The following table gives calculated values for the net spin moment per atom and density of states near the Fermi level of 13 crystals that contain nickel. All values come from PBE calculations performed in Elk 10.4.9. The crystal structures used in these calculations had previously been relaxed with PBEsol.

```
crystal               net moment per atom (μB)  DOS within 0.2 eV of the Fermi level (states/eV per atom)
Ni2Pt (P-3m1)                              0.0                                                      2.502
Ni3Pt (Cu3Au type)                         0.6                                                      1.608
FeNi (CsCl type)                           1.7                                                      1.523
Mn2CoNi (P2/m)                             1.3                                                      1.513
VNiSi (half-Heusler)                       0.3                                                      1.313
MnNi3 (Cu3Au type)                         1.1                                                      1.092
Fe3Co2Ni (P4/mmm)                          2.0                                                      1.027
AlNi3 (Cu3Au type)                         0.1                                                      0.966
NiO (zinc blende)                          0.9                                                      0.914
MnNiRhGe (F-43m)                           1.0                                                      0.790
MnNi2Sn (Heusler)                          1.0                                                      0.658
NiO (rock salt)                            0.8                                                      0.657
FeNi (P4/mmm)                              1.6                                                      0.620
```

Among the crystals in the table, Fe3Co2Ni has the largest net spin moment per atom, at 2.0 μB, while Ni2Pt has the smallest, at 0.0 μB. Within this set, the density of states near the Fermi level does not follow the net spin moment per atom in any recognizable way. The 3 crystals that contain iron have a mean net spin moment per atom of 1.8 μB, compared with 0.7 μB for the others.